Worked example: volume per atom and density of elemental crystals

The table below lists the volume per atom and density of 8 elemental crystals, all calculated with BLYP+D3(BJ) in VASP 6.6.1.

| crystal | volume per atom (Å³) | density (g/cm³) |
|---|---|---|
| Cs (fcc) | 107.81 | 2.047 |
| Ba (Pm-3m) | 57.04 | 3.998 |
| Sn (bcc) | 27.14 | 7.263 |
| Ge (Fmmm) | 19.44 | 6.204 |
| Ge (Cmcm) | 19.29 | 6.252 |
| Ga (Cmcm) | 18.80 | 6.158 |
| Nb (fcc) | 17.67 | 8.731 |
| Fe (Fmmm) | 11.13 | 8.332 |

Crystals with a larger volume per atom mostly have a lower density, although this is a tendency rather than a strict rule. A counterexample is found in Sn and Ga: 27.14 Å³ against 18.80 Å³ in volume per atom, so Sn has the larger volume per atom, but 7.263 g/cm³ against 6.158 g/cm³ in density, so its density is higher.

Compared with Ga, the crystal Sn packs its atoms less tightly but is still denser. Its atoms are heavier on average, 118.71 u against 69.72 u. With density equal to mean atomic mass divided by volume per atom, the heavier atoms explain the difference completely. The density ranges from 2.047 g/cm³ for Cs to 8.731 g/cm³ for Nb.